For 19 sheets that contain zirconium, we calculated the mean nearest-neighbour distance, layer spacing, ionisation energy and minimum direct gap with r2SCAN+D3(BJ), using VASP 6.6.1. The results are collected in the table below.

```
crystal           form  mean nearest-neighbour distance (Å)  layer spacing (Å)  ionisation energy (eV)  minimum direct gap (eV)
ZrHfTiS6      2 layers                               2.4657              5.822                   6.535                      1.4
ZrHf2Te2S4    2 layers                               2.6084              6.494                   5.777                      1.2
Zr2HfSnS8     2 layers                               2.5424              5.925                   6.835                      1.6
ZrHf2Se6      2 layers                               2.6662              6.221                   5.902                      0.9
ZrTi2Sn2Se10  2 layers                               2.6091              6.183                   5.884                      0.5
ZrHf3Se8      2 layers                               2.6655              6.215                   5.896                      0.9
ZrHf4S10      2 layers                               2.5361              5.887                   6.695                      1.5
ZrSn2S6       2 layers                               2.5600              5.968                   6.938                      1.7
ZrHf2TiSe8    2 layers                               2.6127              6.169                   5.756                      0.5
ZrSnS4        3 layers                               2.5540              5.925                   6.897                      1.2
ZrPbBr6       2 layers                               2.6853              6.327                   7.226                      3.0
Zr2TiSe6      2 layers                               2.6169              6.144                   5.730                      0.4
ZrHf3Se3S5    2 layers                               2.5692              6.051                   6.225                      1.1
ZrHfS4        2 layers                               2.5435              5.882                   6.720                      1.5
ZrSe3         2 layers                               2.5391              9.412                   5.599                      1.0
ZrBrN         2 layers                               2.3470              8.716                   6.698                      2.2
ZrSn3Se8      2 layers                               2.6981              6.231                   6.372                      0.6
Zr3Se2S4      2 layers                               2.5894              6.017                   6.447                      1.6
Zr2Hf3S10     2 layers                               2.5413              5.883                   6.712                      1.5
```

Among these crystals, ZrPbBr6 has the highest ionisation energy, 7.226 eV, and ZrSe3 the lowest, 5.599 eV. In general, the ionisation energy is higher where the minimum direct gap is larger, with some exceptions. An example that departs from the trend is Zr3Se2S4. Its minimum direct gap of 1.6 eV lies above the 1.2 eV of ZrSnS4, yet its ionisation energy is lower: 6.447 eV against 6.897 eV. The 9 crystals that contain selenium have a mean ionisation energy of 5.979 eV, the others one of 6.703 eV.